# Crystals that contain tin: band gap and density

The table lists the band gap and density of 10 crystals that contain tin, calculated with r2SCAN in VASP 6.6.1. We take the mean atomic mass from the chemical formula. No calculation is needed for it.

```
crystal         structure  band gap (eV)  mean atomic mass (u)  density (g/cm³)
Zn4Sn4SbP7             P1           0.72                  67.2             4.73
Sn2Pb3Se5            C2/m           0.18                 125.4             7.27
Ge3SnSe4             C2/m           0.00                  81.6             5.75
SnAs          zinc blende           0.00                  96.8             4.95
Y2Au2GeSn            P3m1           0.00                 127.2             9.50
AgAu2PdSn16            P2           0.00                 125.4             8.24
Mg4ZrSnO8           F-43m           3.31                  31.1             4.55
Sn8Pb2Te5Se5           Cm           0.22                 119.8             6.41
NiAu2Sn           Heusler           0.00                 142.8            14.06
SnSiO4               R-3m           3.54                  35.1             2.62
```

When we move to crystals whose band gap is larger, the density mostly becomes lower. The tendency does not hold for Sn2Pb3Se5 and SnAs. Although Sn2Pb3Se5 has a larger band gap (0.18 eV against 0.00 eV), its density is higher than that of SnAs (7.27 g/cm³ against 4.95 g/cm³).